# Calculated birefringence, mean nearest-neighbour distance and minimum direct gap of crystals that contain oxygen

This section collects the birefringence, mean nearest-neighbour distance and minimum direct gap of 9 crystals that contain oxygen. Every value was obtained from SOGGA calculations carried out in VASP.

```
crystal         structure  birefringence, extraordinary less ordinary index  mean nearest-neighbour distance (Å)  minimum direct gap (eV)
MgTiO3                R-3                                             −0.30                                 1.90                      3.6
SrTiO3                R-3                                             −0.21                                 2.00                      3.7
BaTiO3                R-3                                             −0.14                                 2.04                      3.6
BaTiO3               P4mm                                             −0.11                                 2.09                      2.1
TaAgO3   cubic perovskite                                              0.00                                 2.14                      2.1
LiTaO3   cubic perovskite                                              0.00                                 2.13                      3.1
RbTaO3   cubic perovskite                                              0.00                                 2.18                      2.5
GeO2               rutile                                              0.07                                 1.88                      1.6
LaLuO3              P-6m2                                              0.28                                 2.28                      2.0
```

The two ends of the range in birefringence are marked by LaLuO3, with 0.28, and by MgTiO3, with -0.30. On the whole, the minimum direct gap runs against the birefringence, with crystals of higher birefringence mostly showing a smaller minimum direct gap. The trend does not hold for every pair. For LiTaO3 the birefringence is 0.00, higher than the -0.11 of BaTiO3 (P4mm), but the minimum direct gap of LiTaO3 is 3.1 eV, which is larger than the 2.1 eV found for BaTiO3 (P4mm). The 4 crystals that contain titanium have a mean birefringence of -0.19, while the mean for the remaining crystals is 0.07.